## Mean nearest-neighbour distance, isotopically pure lattice thermal conductivity at 300 K, formation energy and maximum zone-centre phonon frequency without LO shift results for crystals of two elements

Calculations with r2SCAN in the unnamed code were carried out for 6 crystals of two elements. The table lists the resulting mean nearest-neighbour distance, isotopically pure lattice thermal conductivity at 300 K, formation energy and maximum zone-centre phonon frequency without LO shift.

\begin{tabular}{lrrrrr}
\hline
crystal & structure & mean nearest-neighbour distance (Å) & lattice thermal conductivity at 300 K, single isotopes (W/(m K)) & formation energy (eV/atom) & max. phonon at Γ, no LO shift (cm⁻¹) \\
\hline
AgP2 & P2\_1/c & 2.30 & 1.3 & -0.0513 & 473.38 \\
CaF2 & Pnnm & 2.25 & 7.8 & -4.1624 & 435.07 \\
Al2O3 & R-3c & 1.86 & 36.0 & -3.3107 & 758.24 \\
AuP2 & P2\_1/c & 2.27 & 3.0 & -0.0615 & 451.39 \\
CuP2 & P2\_1/c & 2.21 & 2.9 & -0.1702 & 491.48 \\
CaF2 & rutile & 2.25 & 8.1 & -4.1625 & 435.30 \\
\hline
\end{tabular}

A higher formation energy mostly went together with a lower isotopically pure lattice thermal conductivity at 300 K. Al2O3 and CaF2 (Pnnm) went against this trend. Al2O3 had the higher formation energy of the two (−3.3107 eV/atom against −4.1624 eV/atom), yet its isotopically pure lattice thermal conductivity at 300 K was higher: 36.0 W/(m K) against 7.8 W/(m K).